Calculated values of surface energy, electron affinity and minimum direct gap are given below for 7 films that contain hydrogen. All calculations used PBEsol and were run in GPAW.

```
crystal       crystal structure    film  surface energy (J/m²)  electron affinity (eV)  minimum direct gap (eV)
YHSe(11-20)               P-6m2   7.6 Å                    1.2                     3.3                     1.66
BaHCl(100)               P4/nmm   8.7 Å                    0.5                     1.3                     3.51
LiH(110)              rock salt   5.6 Å                    0.8                     1.2                     3.14
Ca3SnH2(110)               Cmcm  20.7 Å                    0.9                     2.7                     0.21
Na2PtH6(110)              Fm-3m   7.7 Å                    0.3                     2.5                     3.64
SrH2(001)                  Pnma   7.2 Å                    0.6                     1.4                     2.99
SrCaH4(010)              Pmc2_1  20.8 Å                    0.7                     1.1                     2.78
```

A higher surface energy tends to go with a smaller minimum direct gap, although not in every case. Compare YHSe(11-20) with Ca3SnH2(110): surface energy 1.2 J/m² against 0.9 J/m², minimum direct gap 1.66 eV against 0.21 eV. Here the higher surface energy comes with a larger minimum direct gap, contrary to the tendency. Of the crystals listed, YHSe(11-20) has the highest surface energy (1.2 J/m²) and Na2PtH6(110) the lowest (0.3 J/m²).